### Crystals that contain lanthanum compared by volume per atom, formation energy and density

Below are 14 crystals that contain lanthanum. The volume per atom, formation energy and density shown for them are PBEsol results from VASP 6.6.1. Keep in mind that the mean atomic mass is not computed. It is fixed by the formula.

| crystal | structure | volume per atom (Å³) | mean atomic mass (u) | formation energy (eV/atom) | density (g/cm³) |
|---|---|---|---|---|---|
| LaAl7N8 | P4/mmm | 9.944 | 27.5 | −1.0399 | 4.591 |
| K2LaYTe4 | C2/m | 35.990 | 102.1 | −1.4150 | 4.709 |
| LaFeO3 | P3m1 | 13.130 | 48.6 | −2.1259 | 6.140 |
| LaY3N4 | Pm-3m | 15.302 | 57.7 | −1.6985 | 6.262 |
| La5Ge3 | P6_3/mcm | 29.101 | 114.1 | −0.6971 | 6.508 |
| La4Sb3 | I-43d | 31.279 | 131.6 | −1.1505 | 6.984 |
| La2Mn2I | P-6m2 | 24.452 | 102.9 | −0.4456 | 6.989 |
| La3Al2RuO9 | Cmmm | 11.166 | 47.7 | −3.0031 | 7.096 |
| La2LuYO6 | P3m1 | 14.362 | 63.8 | −3.5731 | 7.373 |
| LaBi3O8 | Cm | 14.860 | 74.5 | −1.5412 | 8.323 |
| LaLuBiAs | R3m | 28.362 | 149.4 | −1.1710 | 8.749 |
| CsLaTa2O6 | Fm-3m | 13.397 | 73.0 | −2.7544 | 9.045 |
| La3Ir2 | R-3 | 25.521 | 160.2 | −0.6222 | 10.425 |
| NaLaPt10 | P6/mmm | 17.911 | 176.1 | −0.4149 | 16.322 |

In the table, NaLaPt10 has the highest formation energy. That value is −0.4149 eV/atom. At the other end sits La2LuYO6, with −3.5731 eV/atom. The formation energy and the mean atomic mass tend to move together. A higher formation energy usually comes with a higher mean atomic mass. There can be exceptions. Not every pair follows this. For LaAl7N8, the formation energy is −1.0399 eV/atom, above the −2.7544 eV/atom of CsLaTa2O6. But the mean atomic mass of LaAl7N8 is 27.5 u, which is lower than the 73.0 u of CsLaTa2O6. 5 of the crystals contain oxygen. Their average formation energy comes to −2.5995 eV/atom. The other crystals average −0.9616 eV/atom.